Table of lattice parameter c and shear modulus for crystals of space group R32

We ran PBEsol calculations in GPAW 26.7.0 for 6 crystals of space group R32, and the table gives their lattice parameter c and shear modulus.

```
crystal,c (Å),shear modulus (GPa)
Zr2CdHgS6,17.47,26
CdSnO3,14.37,49
ZnSiO3,12.80,88
ZnSnO3,14.19,58
GaInS3,17.06,29
AlInS3,16.89,37
```

Sorted by shear modulus, the crystals stand in exactly the reverse order of that by lattice parameter c, without exception. A mean shear modulus of 31 GPa holds for the 3 crystals that contain sulfur, compared with 65 GPa for the others. The shear modulus ranges from 26 GPa for Zr2CdHgS6 up to 88 GPa for ZnSiO3.